The table covers 16 crystals of space group P-3m1. Their maximum zone-centre phonon frequency without LO shift, Debye temperature and elastic constant C13 were obtained from calculations with MACE-MPA-0 in MACE.

```
crystal       max. phonon at Γ, no LO shift (cm⁻¹)  elastic Debye temperature (K)  C13 (GPa)
YScAl2O6                                    790.01                         671.69      138.4
ScInCu2O4                                   678.85                         365.73       86.0
LuInCu2O4                                   671.70                         312.45       88.8
ZnCu2SnO4                                   658.25                         325.26       91.0
Li6I3N                                      653.68                         265.50       12.3
TiTa2SiC2                                   579.20                         355.46      131.9
Zr2SiN3                                     571.91                         574.75      195.8
Ce2TiO6                                     555.90                         467.06      161.3
HfMo2N3                                     547.70                         551.02      218.0
VWN2                                        524.79                         591.01      232.3
Li2SnN2                                     513.50                         552.14       47.2
Mg2PbS3                                     347.25                         334.75       41.1
Mg2Cd4Se3S3                                 332.83                         272.95       42.9
PtRu5                                       203.97                         502.79      144.5
Ni4Ag2Au3Sn3                                177.44                         159.29       89.6
GaIn2SbAs2                                  124.35                         205.12       46.7
```

Where the elastic constant C13 is higher, the Debye temperature is usually higher too. Ni4Ag2Au3Sn3 has a higher elastic constant C13 than Mg2PbS3, 89.6 GPa against 41.1 GPa, but a lower Debye temperature, 159.29 K against 334.75 K. This runs against the trend. Li2SnN2 and GaIn2SbAs2 are close in elastic constant C13, at 47.2 GPa and 46.7 GPa, yet their Debye temperature differs markedly, 552.14 K for Li2SnN2 and 205.12 K for GaIn2SbAs2. VWN2 marks the upper end of the elastic constant C13 range with 232.3 GPa, and Li6I3N the lower end with 12.3 GPa.